Here is what I got for 7 crystals of space group P4/nmm. The table lists their mean nearest-neighbour distance and product of resistivity and mean free path, all calculated with PBEsol in VASP 6.6.1.

| crystal | mean nearest-neighbour distance (Å) | resistivity × mean free path (×10⁻¹⁶ Ω m²) |
|---|---|---|
| NaCdSi | 2.8430 | 17.334 |
| TiGeSb | 2.7176 | 16.742 |
| ScHfSb | 2.9212 | 14.546 |
| AgPd | 2.7672 | 9.283 |
| AuRh | 2.6820 | 9.158 |
| TiTaCu | 2.6702 | 7.732 |
| NiCu | 2.4511 | 6.963 |

I get the largest mean nearest-neighbour distance for ScHfSb, 2.9212 Å, and the smallest mean nearest-neighbour distance for NiCu, 2.4511 Å. As a rough trend, the entries with a larger product of resistivity and mean free path also have a larger mean nearest-neighbour distance. It doesn't hold for every pair. For NaCdSi I get a product of resistivity and mean free path of 17.334 ×10⁻¹⁶ Ω m² and a mean nearest-neighbour distance of 2.8430 Å, for ScHfSb a product of resistivity and mean free path of 14.546 ×10⁻¹⁶ Ω m² and a mean nearest-neighbour distance of 2.9212 Å, so NaCdSi has the larger product of resistivity and mean free path but its mean nearest-neighbour distance is smaller.